# Effective electron mass, effective hole mass and minimum direct gap of crystals of space group Imm2

Calculated effective electron mass, effective hole mass and minimum direct gap of 6 crystals of space group Imm2 (PBEsol, GPAW). Structures were relaxed beforehand with PBE.

<table>
<tr><th>crystal</th><th>electron mass (mₑ)</th><th>hole mass (mₑ)</th><th>minimum direct gap (eV)</th></tr>
<tr><td>Al5Sb2As2P</td><td>0.34</td><td>0.31</td><td>0.551</td></tr>
<tr><td>ScSbTeS2</td><td>0.64</td><td>0.72</td><td>0.702</td></tr>
<tr><td>AlGa2As2P</td><td>0.07</td><td>0.15</td><td>0.933</td></tr>
<tr><td>Ga5SbP4</td><td>0.07</td><td>0.28</td><td>0.491</td></tr>
<tr><td>AlGaInP3</td><td>0.12</td><td>0.22</td><td>1.298</td></tr>
<tr><td>Al2BAs2P</td><td>0.34</td><td>0.25</td><td>0.608</td></tr>
</table>

On the whole, the effective hole mass is larger where the effective electron mass is larger. Compared with Ga5SbP4, AlGaInP3 has the larger effective electron mass (0.12 mₑ against 0.07 mₑ), yet its effective hole mass of 0.22 mₑ is smaller than the 0.28 mₑ of Ga5SbP4. ScSbTeS2 has the largest effective hole mass (0.72 mₑ), AlGa2As2P the smallest effective hole mass (0.15 mₑ).